All values in the table are calculated. They cover the work function and maximum atomic spin moment of 10 films that contain oxygen and come from PW91 runs in SIESTA. The crystal structures had been relaxed beforehand with PBEsol.

| crystal | crystal structure | film | work function (eV) | max. spin moment of an atom (μB) |
|---|---|---|---|---|
| TiTaO4(110) | I4_1md | 4.7 Å | 4.3 | 0.66 |
| VO2(100) | P4_2/mnm | 4.5 Å | 5.4 | 1.03 |
| VSnO4(100) | Cmmm | 9.7 Å | 6.8 | 1.10 |
| Sr2HfRuO6(100) | I4/m | 11.2 Å | 4.0 | 1.34 |
| TiVO4(100) | P-42_1m | 6.8 Å | 5.3 | 1.48 |
| MgNi2O3(10-10) | P-3m1 | 10.3 Å | 4.4 | 1.52 |
| Mn3Co2O5(001) | – | 11 Å, Co at the surface | 3.8 | 4.10 |
| Mn3Fe2O5(001) | – | 11 Å, Fe at the surface | 3.3 | 4.16 |
| Mg2Mn3O5(001) | – | 11 Å, Mg at the surface | 2.1 | 4.42 |
| MnO(001) | – | 11 Å, Mn at the surface | 2.8 | 4.54 |

The maximum atomic spin moment generally runs against the work function: where one is larger, the other is usually smaller. Not every pair fits. VSnO4(100) has a work function of 6.8 eV and TiTaO4(110) one of 4.3 eV, yet the maximum atomic spin moment of VSnO4(100) (1.10 μB) is larger than that of TiTaO4(110) (0.66 μB). The tendency also fails for MgNi2O3(10-10) and Sr2HfRuO6(100), where MgNi2O3(10-10) has the larger work function, at 4.4 eV against 4.0 eV, while its maximum atomic spin moment of 1.52 μB is larger than the 1.34 μB of Sr2HfRuO6(100). Averaged over the 3 crystals that contain vanadium, the work function is 5.8 eV. For the others it is 3.5 eV.